Table of Poisson's ratio and density for crystals that contain yttrium

Using SevenNet at the SevenNet-0+D3(BJ) level, the Poisson's ratio and density were obtained for 9 crystals that contain yttrium. They are listed below.

| crystal | Poisson's ratio | density (g/cm³) |
|---|---|---|
| YScGaN3 (P3m1) | 0.3407 | 5.79 |
| Y3Al2In3N8 (Cm) | 0.3262 | 6.54 |
| La3YZr4O14 (R-3m) | 0.2933 | 5.84 |
| LaYZr2O7 (Imma) | 0.2926 | 5.68 |
| La2YTaO7 (Cmmm) | 0.2899 | 6.77 |
| YScInN3 (Cmmm) | 0.2895 | 6.22 |
| YScInN3 (P3m1) | 0.2880 | 6.34 |
| YSc4GaN6 (Cm) | 0.2877 | 5.06 |
| Y2InN3 (Immm) | 0.2860 | 6.63 |

The extremes of Poisson's ratio are YScGaN3 with 0.3407 and Y2InN3 with 0.2860. The density does not follow the Poisson's ratio in any evident way in these data. YScInN3 (P3m1) (0.2880) and YSc4GaN6 (0.2877) are close in Poisson's ratio. Their densities, 6.34 g/cm³ and 5.06 g/cm³, are not.